For 7 films that contain tin I calculated the density of states near the Fermi level, net spin moment per atom and work function with PBE, using VASP, and the following table sets out the results. These values rest on structures that had already been relaxed, using PBEsol rather than the present method.

```json
[
  {"crystal": "Fe3Sn(0001)", "crystal structure": "P6_3/mmc", "film": "6.4 Å", "DOS within 0.2 eV of the Fermi level (states/eV per atom)": 0.616, "net moment per atom (μB)": 1.7, "work function (eV)": 4.6},
  {"crystal": "Mn3Sn(0001)", "crystal structure": "P6_3/mmc", "film": "8.5 Å", "DOS within 0.2 eV of the Fermi level (states/eV per atom)": 1.052, "net moment per atom (μB)": 1.6, "work function (eV)": 4.4},
  {"crystal": "MnNi2Sn(110)", "crystal structure": "Heusler", "film": "8.4 Å", "DOS within 0.2 eV of the Fermi level (states/eV per atom)": 0.637, "net moment per atom (μB)": 1.1, "work function (eV)": 4.4},
  {"crystal": "FeRu2Sn(110)", "crystal structure": "Heusler", "film": "8.7 Å", "DOS within 0.2 eV of the Fermi level (states/eV per atom)": 1.016, "net moment per atom (μB)": 0.9, "work function (eV)": 4.5},
  {"crystal": "Fe5Ge3Sn2(10-10)", "crystal structure": "–", "film": "7 Å, Sn at the surface", "DOS within 0.2 eV of the Fermi level (states/eV per atom)": 0.885, "net moment per atom (μB)": 0.9, "work function (eV)": 4.3},
  {"crystal": "CoRu2Sn(110)", "crystal structure": "Heusler", "film": "4.3 Å", "DOS within 0.2 eV of the Fermi level (states/eV per atom)": 1.529, "net moment per atom (μB)": 0.6, "work function (eV)": 4.5},
  {"crystal": "ZnCo2Sn(110)", "crystal structure": "P4/mmm", "film": "4.3 Å", "DOS within 0.2 eV of the Fermi level (states/eV per atom)": 1.311, "net moment per atom (μB)": 0.6, "work function (eV)": 4.4}
]
```

If I compare two crystals from the table, the one with the larger net spin moment per atom more often than not has the lower density of states near the Fermi level. Compare Mn3Sn(0001) and Fe5Ge3Sn2(10-10). The net spin moment per atom is 1.6 μB for Mn3Sn(0001) and 0.9 μB for Fe5Ge3Sn2(10-10), the density of states near the Fermi level 1.052 states/eV per atom and 0.885 states/eV per atom. Here the crystal with the larger net spin moment per atom has the higher density of states near the Fermi level, contrary to the trend.